### A survey of electron affinity, band gap and ionisation energy in films with (010) faces

The table summarizes PBEsol results from SIESTA 5.4.2 for the electron affinity, band gap and ionisation energy of 8 films with (010) faces. The geometries were taken from an earlier relaxation carried out with r2SCAN.

```
crystal	crystal structure	film	electron affinity (eV)	band gap (eV)	ionisation energy (eV)
HfO2(010)	Pca2_1	10.0 Å	3.391	3.60	6.99
ZnPbO2(010)	P2_1/m	5.5 Å	2.359	2.48	4.84
ZnHg2Te3(010)	Imm2	20.0 Å	4.344	0.59	4.93
Zn5TeSeS3(010)	Imm2	3.9 Å	3.009	2.23	5.24
Lu2Se3(010)	Immm	5.5 Å	3.800	1.86	5.66
AlGaIn4N6(010)	Cm	5.1 Å	4.407	0.26	4.66
SiO2(010)	Cc	4.4 Å	2.725	5.67	8.39
TaVO5(010)	P2_1/m	3.7 Å	4.846	1.81	6.66
```

Among these crystals, SiO2(010) has the largest band gap at 5.67 eV, while AlGaIn4N6(010) has the smallest at 0.26 eV. There is a general trend for the band gap to be smaller where the electron affinity is larger. Still, there are departures from the trend, such as HfO2(010) and ZnPbO2(010). Here HfO2(010) has the larger electron affinity, at 3.391 eV against 2.359 eV, while its band gap is larger, at 3.60 eV against 2.48 eV. The 4 crystals that contain oxygen have a mean band gap of 3.39 eV, compared with 1.24 eV for the rest.